## Crystals that contain scandium: band gaps

Below are 15 crystals that contain scandium. We calculated their band gaps with r2SCAN, using VASP. Before these calculations, the structures were relaxed with a different method, PBE. No calculation is needed for the mean atomic mass. The formula gives it.

```
crystal        structure  band gap (eV)  mean atomic mass (u)
Sc2Nb2AgAu            P1            0.0                    97
Y2Sc3InAs6            Cm            0.0                    73
YSc                 R-3m            0.0                    67
LuScN2            P4/mmm            0.4                    62
ScZr3Si4            Imm2            0.0                    54
LuScGa2O6          P-3m1            3.1                    46
ScAlIn2N4           Cmmm            1.3                    45
KScSn2O6            Amm2            1.5                    42
ScZn3InO6            R3m            1.7                    41
YScN2               C2/m            0.5                    40
ScS            rock salt            0.0                    39
YSc2AlN4          I4/mmm            0.8                    33
ScGaO3               R32            4.3                    33
Sc4Al2GaInO12         R3            4.3                    31
Sc3AlO6               R3            4.9                    26
```

As a rule, a larger band gap comes with a lower mean atomic mass. There may be exceptions. Compare LuScGa2O6 (band gap 3.1 eV, mean atomic mass 46 u) with ScS (band gap 0.0 eV, mean atomic mass 39 u). LuScGa2O6 has the larger band gap, yet the higher mean atomic mass.